### Point defects in crystals that contain aluminium, with calculated defect formation energy, density of states near the Fermi level, outward shift of the neighbours and maximum shift of a host atom

This table holds calculated defect formation energy, density of states near the Fermi level, outward shift of the neighbours and maximum shift of a host atom for 12 point defects in crystals that contain aluminium. The method was r2SCAN, and the unnamed program.

| crystal | crystal structure | defect | defect formation energy (eV) | DOS within 0.4 eV of the Fermi level (states/eV per atom) | mean outward shift of neighbours (Å) | max. shift of a host atom (Å) |
|---|---|---|---|---|---|---|
| ThAl4C4 | I4/m | Th-on-Al antisite, cell of 27 atoms | 2.54 | 0.103 | 0.2 | 0.32 |
| Al2CuIr | Cmme | Al vacancy (12-fold site), cell of 31 atoms | 2.31 | 0.205 | 0.0 | 0.26 |
| Al6Cu5Ir | Pmmm | Cu vacancy (next to 8 Al, 5 Cu and 1 Ir), cell of 23 atoms | 0.19 | 0.231 | 0.0 | 0.16 |
| SrAlGe | P-6m2 | Sr vacancy, cell of 23 atoms | 2.61 | 0.276 | -0.2 | 0.51 |
| Al2Cu | antifluorite | Cu vacancy, cell of 47 atoms | 1.69 | 0.289 | 0.0 | 0.03 |
| LaAl2Ge2 | P-3m1 | La vacancy, −1.5% biaxial strain in the (0001) plane, cell of 44 atoms | 2.68 | 0.292 | -0.1 | 0.08 |
| Zn3Al2Pt3 | Pm | Zn vacancy (next to 3 Al, 6 Pt and 4 Zn), cell of 31 atoms | 0.91 | 0.294 | 0.0 | 0.13 |
| Ca2Al3As3 | P4mm | Al vacancy (10-fold site), cell of 31 atoms | 0.17 | 0.296 | 0.1 | 0.71 |
| LaYAl6 | P-6m2 | La vacancy, cell of 47 atoms | 3.78 | 0.360 | -0.2 | 0.31 |
| Al6Co3NiRu2 | Pmmm | Al vacancy (next to 6 Al, 4 Co and 4 Ru), cell of 23 atoms | 4.41 | 0.592 | 0.0 | 0.07 |
| YAlRu3Si | P-6m2 | Al-on-Y antisite, cell of 36 atoms | 3.25 | 0.818 | 0.0 | 0.26 |
| Zr6Al2Fe | P-62m | Al vacancy, cell of 26 atoms | 2.79 | 1.077 | 0.0 | 0.27 |

In this table the maximum shift of a host atom and the outward shift of the neighbours show no clear relation.

The defects are neutral, and their energies refer to atoms exchanged with the pure elements.